Here are 15 crystals of two elements with their band gaps. The values come from LDA calculations run in FLEUR MaX-R8.1. The crystal structures were relaxed with r2SCAN+rVV10 beforehand. Mean atomic mass comes from the formula alone, not from the calculations.

<table>
<tr><th>crystal</th><th>structure</th><th>band gap (eV)</th><th>mean atomic mass (u)</th></tr>
<tr><td>PbI2</td><td>P3m1</td><td>2.05</td><td>153.67</td></tr>
<tr><td>CuSe</td><td>P4/nmm</td><td>0.00</td><td>71.26</td></tr>
<tr><td>MoS2</td><td>R-3m</td><td>0.00</td><td>53.36</td></tr>
<tr><td>AlS</td><td>R-3m</td><td>1.25</td><td>29.52</td></tr>
<tr><td>WTe2</td><td>P6_3/mmc</td><td>0.85</td><td>146.35</td></tr>
<tr><td>TlCl</td><td>Cmcm</td><td>2.06</td><td>119.91</td></tr>
<tr><td>SiTe2</td><td>CdI2 type</td><td>0.00</td><td>94.43</td></tr>
<tr><td>MoTe2</td><td>P-6m2</td><td>0.81</td><td>117.05</td></tr>
<tr><td>Nb4Te3</td><td>R-3m</td><td>0.00</td><td>107.77</td></tr>
<tr><td>SiTe</td><td>Cmc2_1</td><td>0.28</td><td>77.84</td></tr>
<tr><td>NaCl</td><td>Cmcm</td><td>4.30</td><td>29.22</td></tr>
<tr><td>GeTe</td><td>Pnma</td><td>0.45</td><td>100.11</td></tr>
<tr><td>MnCl3</td><td>R-3</td><td>0.00</td><td>40.32</td></tr>
<tr><td>ZnSe</td><td>P4/nmm</td><td>1.50</td><td>72.18</td></tr>
<tr><td>CoCl2</td><td>R-3m</td><td>0.00</td><td>43.28</td></tr>
</table>

Within this table, knowing the band gap doesn't help much in guessing the mean atomic mass.

One thing to remember: LDA tends to underestimate band gaps relative to measurement.